We calculated density, effective electron mass and mean nearest-neighbour distance for 6 crystals that contain antimony. All values come from PBE+D3 calculations carried out in SIESTA 5.4.2.

<table>
<tr><th>crystal</th><th>density (g/cm³)</th><th>electron mass (mₑ)</th><th>mean nearest-neighbour distance (Å)</th></tr>
<tr><td>Sb2SeSI2 (Pmc2_1)</td><td>5.3</td><td>0.32</td><td>2.8024</td></tr>
<tr><td>Al3InSb2As2 (Cmm2)</td><td>4.4</td><td>0.08</td><td>2.5814</td></tr>
<tr><td>CaSbAsO6 (P312)</td><td>4.7</td><td>0.40</td><td>1.9743</td></tr>
<tr><td>Sb4SeS3I4 (Pm)</td><td>5.2</td><td>0.37</td><td>2.7758</td></tr>
<tr><td>BiSb3Te2Se4 (Pm)</td><td>6.3</td><td>0.12</td><td>2.9039</td></tr>
<tr><td>In3Sb3SeS8 (Cm)</td><td>4.8</td><td>0.33</td><td>2.6594</td></tr>
</table>

The largest mean nearest-neighbour distance in the table belongs to BiSb3Te2Se4 (2.9039 Å), the smallest to CaSbAsO6 (1.9743 Å). Crystals with a larger mean nearest-neighbour distance tend to have a higher density as well, though not in every case. A departure from this pattern is seen for Al3InSb2As2 and CaSbAsO6. Their mean nearest-neighbour distances are 2.5814 Å and 1.9743 Å, so Al3InSb2As2 has the larger mean nearest-neighbour distance, but the densities are 4.4 g/cm³ and 4.7 g/cm³, so the density of Al3InSb2As2 is lower.